Table of work function and mean nearest-neighbour distance for films that contain tantalum

This page collects 8 films that contain tantalum together with their work function and mean nearest-neighbour distance, which we calculated with PBEsol using GPAW.

\begin{tabular}{lrrrr}
\hline
crystal & crystal structure & film & work function (eV) & mean nearest-neighbour distance (Å) \\
\hline
HfTa2C3(10-10) & P-3m1 & 5.5 Å & 4.6 & 2.038 \\
TaMn2Al(110) & Heusler & 4.2 Å & 4.6 & 2.443 \\
TaVGe4(0001) & – & 9 Å, V at the surface & 4.5 & 2.572 \\
Ta5Si4Ge6(0001) & – & 11 Å, Si at the surface & 4.4 & 2.578 \\
Ta3W2B5(001) & – & 8 Å, W at the surface & 4.3 & 2.054 \\
ZrTaSi4(110) & F222 & 8.5 Å & 4.2 & 2.546 \\
Ti3Ta2(11-20) & – & 7 Å, Ta at the surface & 3.9 & 2.755 \\
TiTa2W3(100) & – & 10 Å, Ti at the surface & 3.8 & 2.690 \\
\hline
\end{tabular}

There is a general tendency for the work function to be smaller in crystals whose mean nearest-neighbour distance is larger, with some exceptions. TaVGe4(0001) and Ta3W2B5(001) break the pattern: TaVGe4(0001) has the larger mean nearest-neighbour distance of the two (2.572 Å versus 2.054 Å), and still its work function (4.5 eV) is larger than that of Ta3W2B5(001) (4.3 eV). A further exception is found in Ta5Si4Ge6(0001) and ZrTaSi4(110), where Ta5Si4Ge6(0001) has the larger mean nearest-neighbour distance of the two (2.578 Å versus 2.546 Å) while its work function (4.4 eV) is larger than that of ZrTaSi4(110) (4.2 eV).